Computed minimum direct gaps for crystals of space group R3m

Using MS2 in VASP, we calculated the minimum direct gaps of 13 crystals of space group R3m, and the results are collected in the table below. The structures used here come from an earlier relaxation with PBE, a different method from the one used for the values. The mean atomic mass is given by the formula of each crystal, not by the calculations.

| crystal | mean atomic mass (u) | minimum direct gap (eV) |
|---|---|---|
| GeTe | 100.1 | 0.8 |
| Cd5Se2S3 | 81.6 | 1.0 |
| Cd4SeS3 | 78.1 | 1.0 |
| Cd7SeS6 | 75.6 | 1.0 |
| Si3Sn2 | 64.3 | 0.3 |
| Zn4SeS3 | 54.6 | 1.8 |
| Si3Ge2 | 45.9 | 1.5 |
| Al3InP4 | 40.0 | 2.4 |
| Si9Ge | 32.5 | 1.9 |
| YSc2Al2N5 | 30.3 | 1.6 |
| Si6SnC7 | 26.5 | 2.5 |
| SiC | 20.0 | 3.4 |
| AlB4N5 | 14.0 | 4.3 |

The mean atomic mass and the minimum direct gap pull in opposite directions for most of these crystals, a higher mean atomic mass generally coming with a smaller minimum direct gap. The trend is not without exceptions. The mean atomic mass of Cd5Se2S3 is higher than that of Si3Sn2, 81.6 u compared with 64.3 u, but the minimum direct gap of Cd5Se2S3 is larger: 1.0 eV against 0.3 eV. A further exception comes from Al3InP4 and YSc2Al2N5. The mean atomic mass of Al3InP4 is higher, 40.0 u compared with 30.3 u, but its minimum direct gap of 2.4 eV is larger than the 1.6 eV found for YSc2Al2N5. Of all the crystals here, AlB4N5 has the largest minimum direct gap, at 4.3 eV, and Si3Sn2 the smallest minimum direct gap, at 0.3 eV.